In the table below are the maximum zone-centre phonon frequency without LO shift, minimum optical phonon frequency and lattice parameter a of 9 crystals of space group I-4 that contain sulfur. These values were not taken from elsewhere but calculated by us with PBEsol in SIESTA.

\begin{tabular}{lrrr}
\hline
crystal & max. phonon at Γ, no LO shift (cm⁻¹) & min. optical phonon at Γ (cm⁻¹) & a (Å) \\
\hline
ZnAg2SnS4 & 333 & 28 & 5.76 \\
BiPS4 & 526 & 42 & 6.39 \\
NiCu2PbS4 & 336 & 68 & 5.42 \\
VBS4 & 592 & 71 & 5.05 \\
TiSnS4 & 425 & 73 & 5.41 \\
HfTiS4 & 414 & 79 & 5.49 \\
InPS4 & 544 & 85 & 5.57 \\
ScPS4 & 540 & 102 & 5.91 \\
AlPS4 & 543 & 106 & 5.48 \\
\hline
\end{tabular}

The lattice parameter a ranges from 5.05 Å for VBS4 up to 6.39 Å for BiPS4. As far as this table shows, the maximum zone-centre phonon frequency without LO shift and the lattice parameter a vary independently of each other. On average, the lattice parameter a is 5.84 Å among the 4 crystals that contain phosphorus, compared with 5.43 Å among the rest of the table.